## Computed maximum shift of a host atom and outward shift of the neighbours of selected point defects in crystals that contain germanium

11 point defects in crystals that contain germanium are listed below with their maximum shift of a host atom and outward shift of the neighbours. All values were calculated with PET-MAD-S 1.6 in UPET 0.3.1.

\begin{tabular}{lrrrr}
\hline
crystal & crystal structure & defect & max. shift of a host atom (Å) & mean outward shift of neighbours (Å) \\
\hline
Ge3Sn & P3m1 & Sn vacancy (site 2 of 2), cell of 31 atoms & 0.563 & -0.50 \\
Ge5Sn3 & P3m1 & Sn vacancy (next to 4 Sn), cell of 31 atoms & 0.546 & -0.50 \\
Si2Ge5Sn & P3m1 & Sn vacancy, cell of 31 atoms & 0.505 & -0.45 \\
Si6GeSnC6 & R3m & C vacancy (site 5 of 6), cell of 41 atoms & 0.361 & 0.14 \\
Si3Ge2 & Imm2 & Si vacancy (site 5 of 6), cell of 29 atoms & 0.281 & -0.25 \\
Si5Ge & I-4m2 & Si vacancy (site 1 of 3), cell of 29 atoms & 0.217 & -0.22 \\
Si3Ge2Sn & P3m1 & Si-on-Sn antisite, cell of 24 atoms & 0.202 & -0.16 \\
Si5GeSn2 & P-42m & Sn-on-Ge antisite, cell of 32 atoms & 0.141 & 0.14 \\
Si2Ge3C & Cm & Ge-on-Si antisite (next to 2 C), cell of 36 atoms & 0.110 & 0.11 \\
Si2Ge & C2/m & Ge-on-Si antisite (next to 2 Ge and 2 Si), −3\% biaxial strain in the (001) plane, cell of 36 atoms & 0.039 & 0.04 \\
Si2GeC & P3m1 & Si-on-Ge antisite (site 2 of 2), cell of 32 atoms & 0.038 & -0.03 \\
\hline
\end{tabular}

In most cases, the maximum shift of a host atom is smaller where the outward shift of the neighbours is larger. The C vacancy in Si6GeSnC6 runs against this: its outward shift of the neighbours is larger than that of the Si-on-Ge antisite in Si2GeC (0.14 Å against -0.03 Å), yet its maximum shift of a host atom is larger (0.361 Å against 0.038 Å). The largest maximum shift of a host atom belongs to the Sn vacancy in Ge3Sn, at 0.563 Å. The smallest maximum shift of a host atom belongs to the Si-on-Ge antisite in Si2GeC, at 0.038 Å.